For 10 films that contain indium, the table gives the work function, surface energy and density of states near the Fermi level. These values come from calculations with r2SCAN, carried out in VASP 6.6.1.

| crystal | crystal structure | film | work function (eV) | surface energy (J/m²) | DOS within 0.2 eV of the Fermi level (states/eV per atom) |
|---|---|---|---|---|---|
| GaInTe2(11-20) | R-3m | 8.5 Å | 4.725 | 0.180 | 0.4 |
| InAs(110) | rock salt | 12.0 Å | 4.804 | 0.584 | 0.5 |
| In4CuAg(100) | I422 | 6.8 Å | 4.247 | 0.523 | 0.4 |
| Hf2In5(100) | P4/mbm | 15.3 Å | 3.844 | 1.270 | 0.7 |
| ScIn3C3(11-20) | P-6m2 | 7.6 Å | 3.749 | -0.187 | 0.3 |
| La4InTe3(100) | I4/mmm | 6.4 Å | 3.181 | 0.527 | 0.5 |
| InAg3(10-10) | P-3m1 | 10.4 Å | 4.128 | 0.508 | 0.3 |
| Ti2In5(100) | P4/mbm | 9.9 Å | 3.883 | 1.176 | 0.8 |
| InAu3Sb2(001) | I4/mmm | 8.6 Å | 4.619 | 0.252 | 0.4 |
| Nb8In(110) | I4/mmm | 20.8 Å | 4.545 | 2.571 | 1.1 |

In this set, the work function does not follow the surface energy in any recognisable way. By surface energy alone, In4CuAg(100) (0.523 J/m²) and La4InTe3(100) (0.527 J/m²) are hard to tell apart. Their work functions, 4.247 eV and 3.181 eV, are clearly different.